# Table of density and mean nearest-neighbour distance for crystals of space group Pmmm

The table lists the density and mean nearest-neighbour distance of 7 crystals of space group Pmmm, calculated with EAM in LAMMPS 22 Jul 2025.

\begin{tabular}{lrr}
\hline
crystal & density (g/cm³) & mean nearest-neighbour distance (Å) \\
\hline
Fe2Co3Ni3 & 8.63 & 2.5067 \\
Fe5Co6Pt & 10.07 & 2.4401 \\
Fe3Ni3Pt2 & 13.06 & 2.5302 \\
CoNi4PdPt2 & 13.47 & 2.5270 \\
Fe2CoNi2Pt3 & 14.83 & 2.5383 \\
AgPt & 15.94 & 2.7309 \\
NiPtW2 & 16.98 & 2.7040 \\
\hline
\end{tabular}

The density is highest for NiPtW2 and lowest for Fe2Co3Ni3, at 16.98 g/cm³ and 8.63 g/cm³. As a rule, the density is higher where the mean nearest-neighbour distance is larger.

The tendency fails for Fe2Co3Ni3 compared with Fe5Co6Pt: mean nearest-neighbour distance 2.5067 Å against 2.4401 Å, yet density 8.63 g/cm³ against 10.07 g/cm³, so its density is lower despite its larger mean nearest-neighbour distance. Crystals that contain iron (4 in the table) average 11.65 g/cm³ in density, the remaining ones 15.46 g/cm³.